The refractive index, mean nearest-neighbour distance and formation energy of 7 crystals that contain aluminium follow. They were calculated with the unnamed plane-wave code, using PBEsol.

| crystal | structure | long-wavelength refractive index | mean nearest-neighbour distance (Å) | formation energy (eV/atom) |
|---|---|---|---|---|
| Al5InAs6 | P31m | 3.18 | 2.466 | -0.39 |
| Al3Ga2InP6 | Cm | 3.08 | 2.370 | -0.44 |
| Al2GaAg3S6 | P31m | 2.99 | 2.401 | -0.63 |
| AlCuS2 | P6_3/mmc | 2.67 | 2.190 | -0.73 |
| BeAl2SiN4 | I-42m | 2.15 | 1.796 | -1.36 |
| Sc4AlGaN6 | C2/m | 3.07 | 2.135 | -1.56 |
| Al2O3 | R-3c | 1.81 | 1.861 | -3.10 |

The mean nearest-neighbour distance is largest for Al5InAs6, 2.466 Å, and smallest for BeAl2SiN4, 1.796 Å. As a rule, the formation energy is higher where the mean nearest-neighbour distance is larger. The rule is not strict. An exception: Al2GaAg3S6 has a larger mean nearest-neighbour distance than Al3Ga2InP6 (2.401 Å against 2.370 Å). Its formation energy is lower all the same (-0.63 eV/atom against -0.44 eV/atom).